A table of maximum atomic spin moment and band gap for crystals that contain lithium

Below are the maximum atomic spin moment and band gap of 9 crystals that contain lithium, obtained from SCAN calculations in VASP. Structural relaxation preceded these calculations and used PBEsol. The mean atomic mass is not a calculated result but follows directly from the chemical formula.

```
crystal              max. spin moment of an atom (μB)  band gap (eV)  mean atomic mass (u)
LiMnPO4 (R-3)                                     4.5           2.84                    22
LiMnPO4 (I-4)                                     4.5           3.10                    22
NaLiMn3Te4 (Cm)                                   4.4           0.36                    78
LiCrO2 (C2/m)                                     2.8           2.73                    23
Li2CoGeO4 (P2/m)                                  2.6           1.40                    26
Li2VSeS (Cmm2)                                    2.6           0.00                    35
LiRu3Si2 (P6/mmm)                                 0.7           0.00                    61
Sr3LiIrO6 (R-3c)                                  0.0           0.00                    51
NaSr6LiIr2O12 (R32)                               0.0           0.00                    51
```

Crystals that contain manganese, 3 in number, average 4.5 μB in maximum atomic spin moment, while the remainder average 1.4 μB. Ordered by maximum atomic spin moment, the crystals fall roughly into the same order of band gap. The trend does not hold for NaLiMn3Te4 relative to LiCrO2. The maximum atomic spin moment is larger for NaLiMn3Te4 (4.4 μB) than for LiCrO2 (2.8 μB), while the band gap is smaller for NaLiMn3Te4 (0.36 eV) than for LiCrO2 (2.73 eV). Some of the crystals considered exist only on paper, and calculations of this kind cannot show whether all of them can be made.